Calculated maximum atomic spin moment and gap between filled and empty levels for point defects in crystals that contain cadmium

Here you will find 9 point defects in crystals that contain cadmium, each with its maximum atomic spin moment and gap between filled and empty levels as calculated in the unnamed plane-wave code at the HSE06 level. All calculations start from structures that had already been relaxed with PBEsol.

| crystal | crystal structure | defect | max. spin moment of an atom (μB) | gap between filled and empty levels (eV) |
|---|---|---|---|---|
| CdPtF6 | R-3 | Cd vacancy, cell of 31 atoms | 0.257 | 0.000 |
| Zn5CdO6 | P3m1 | Ag-doped, cell of 48 atoms | 0.268 | 0.000 |
| Zn2CdO3 | P3m1 | Zn vacancy (site 3 of 4), cell of 47 atoms | 0.479 | 0.020 |
| Cd2H2BrClO2 | P3m1 | 11.1% S | 0.485 | 0.000 |
| MgZn6CdO8 | Cm | N-doped, cell of 32 atoms | 0.496 | 0.000 |
| CdSO4 | Pmn2_1 | N-doped, cell of 24 atoms | 0.504 | 2.612 |
| ZnCdO2 | Pmn2_1 | Zn vacancy, cell of 31 atoms | 0.505 | 0.108 |
| CdHClO | P6_3mc | H vacancy, cell of 31 atoms | 0.847 | 2.464 |
| ZnCdSeS | Pmm2 | Mn-doped, +0.75% biaxial strain in the (100) plane, cell of 32 atoms | 4.259 | 1.927 |

Crystals with a larger maximum atomic spin moment mostly have a larger gap between filled and empty levels as well. N-doped MgZn6CdO8 does not fit this tendency. Its maximum atomic spin moment is larger than that of the Zn vacancy in Zn2CdO3 (0.496 μB against 0.479 μB), yet its gap between filled and empty levels is smaller (0.000 eV against 0.020 eV).

Mn-doped ZnCdSeS has the largest maximum atomic spin moment in the table, at 4.259 μB, and the Cd vacancy in CdPtF6 the smallest, at 0.257 μB. N-doped CdSO4 and the Zn vacancy in ZnCdO2 have nearly the same maximum atomic spin moment (0.504 μB and 0.505 μB) but clearly different gaps between filled and empty levels (2.612 eV and 0.108 eV).